The bulk modulus and lattice parameter a of 9 crystals with the cubic Laves structure are given in the table below. None of these values is measured: each was calculated with PBE in CP2K 2026.2.

```
crystal  bulk modulus (GPa)  a (Å)
TaV2                    201   7.13
CaPd2                    91   7.77
BaAl2                    42   8.55
Au2Bi                   105   8.09
LaZn2                    55   8.04
CaPt2                   134   7.71
Au2Pb                    88   8.12
V2W                     237   6.99
Li2Pb                    25   8.03
```

In most cases a larger lattice parameter a goes with a lower bulk modulus. Au2Pb goes against this. Its lattice parameter a is larger than that of Li2Pb (8.12 Å against 8.03 Å), yet its bulk modulus is higher (88 GPa against 25 GPa). Looking at the lattice parameter a, the two ends of the range are BaAl2 at 8.55 Å and V2W at 6.99 Å.